### Band gaps for a set of crystals of space group P-3m1

This table collects calculated band gaps for 6 crystals of space group P-3m1. The calculations were carried out in VASP 6.6.1 with HSE06. The crystal structures had already been relaxed with r2SCAN before these calculations were done. Unlike the other columns, the mean atomic mass comes straight from the formula rather than from the calculations.

```
crystal	mean atomic mass (u)	band gap (eV)
Si5Ge	35.51	0.9
In3Pd2	111.46	0.0
Mg2PbS3	58.66	1.8
ZrPdTe4	118.01	0.0
Cd3SeS2	80.05	0.7
ZrHfN2	74.43	0.0
```

Broadly speaking, the band gap falls as the mean atomic mass rises, though there are some exceptions. Mg2PbS3 and Si5Ge are a case where the tendency fails, since Mg2PbS3 has the higher mean atomic mass (58.66 u compared with 35.51 u) but a band gap that is larger (1.8 eV compared with 0.9 eV).